Band gap, lattice parameter a and formation energy for a set of crystals with the cubic perovskite structure

The following values of band gap, lattice parameter a and formation energy were calculated for 15 crystals with the cubic perovskite structure with PBE+D3(BJ), using VASP.

| crystal | band gap (eV) | a (Å) | formation energy (eV/atom) |
|---|---|---|---|
| KMgF3 | 7.179 | 4.008 | -3.370 |
| NaMgF3 | 6.065 | 3.910 | -3.260 |
| LiMgF3 | 5.962 | 3.875 | -3.141 |
| CsCaBr3 | 4.521 | 5.681 | -2.229 |
| MgAgF3 | 2.065 | 3.939 | -2.507 |
| CsPbCl3 | 2.052 | 5.658 | -1.647 |
| AlBiO3 | 1.593 | 3.766 | -2.140 |
| CsPbI3 | 1.336 | 6.299 | -1.259 |
| CsCdBr3 | 0.784 | 5.544 | -1.459 |
| CsTlCl3 | 0.000 | 5.521 | -1.426 |
| CsHgBr3 | 0.000 | 5.606 | -1.209 |
| AlInO3 | 0.000 | 3.692 | -1.938 |
| CsTlBr3 | 0.000 | 5.789 | -1.319 |
| CsTlF3 | 0.000 | 4.757 | -2.237 |
| CsTlI3 | 0.000 | 6.175 | -1.122 |

At 6.299 Å, the lattice parameter a of CsPbI3 is the largest in the set. That of AlInO3, 3.692 Å, is the smallest. Where the lattice parameter a is larger, the formation energy is usually higher as well. The tendency does not hold for KMgF3 and AlInO3. The lattice parameter a of KMgF3 is larger, 4.008 Å against 3.692 Å, but its formation energy, -3.370 eV/atom, is lower than that of AlInO3, -1.938 eV/atom. In the series CsTlF3 4.757 Å, CsTlCl3 5.521 Å, CsTlBr3 5.789 Å, CsTlI3 6.175 Å, one element is replaced by the next one down its group, and the lattice parameter a rises at each step.